### Crystals that contain sulfur: effective hole mass and band gap

This section collects effective hole mass and band gap for 11 crystals that contain sulfur. The values are results of rev-vdW-DF2 calculations carried out with CP2K 2026.2. The crystal structures used here had been relaxed beforehand with r2SCAN. The mean atomic mass listed in the table is not a calculated result. It follows directly from the chemical formula.

| crystal | structure | hole mass (mₑ) | mean atomic mass (u) | band gap (eV) |
|---|---|---|---|---|
| MgSO4 | Cmcm | 2.0 | 20.1 | 5.73 |
| TaCu3S4 | P-43m | 0.8 | 62.5 | 1.93 |
| TaCu3SeS3 | R3m | 0.7 | 68.3 | 1.82 |
| TaCu3Se2S2 | Cmm2 | 0.6 | 74.2 | 1.71 |
| TaCu3Se3S | R3m | 0.6 | 80.1 | 1.64 |
| BaSnS2 | P2_1/c | 0.5 | 80.0 | 1.70 |
| MgZnSeS | P3m1 | 0.4 | 50.2 | 1.77 |
| MgCd2HgS4 | I-42m | 0.4 | 72.2 | 1.07 |
| Zn6Cd6TeSe2S9 | P31m | 0.3 | 68.4 | 0.84 |
| BaTiAg2S4 | I222 | 0.3 | 66.1 | 0.35 |
| Zn6Cd6Te2SeS9 | P31m | 0.3 | 70.4 | 0.56 |

When the crystals are compared pairwise, the one with the larger effective hole mass mostly has the larger band gap too. Against this trend, TaCu3Se3S has a larger effective hole mass than MgZnSeS (0.6 mₑ versus 0.4 mₑ), and still the band gap of TaCu3Se3S is smaller: 1.64 eV against 1.77 eV. If the table is split into the 3 crystals that contain magnesium and the remainder, the mean effective hole mass is 0.9 mₑ in the first group and 0.5 mₑ in the second.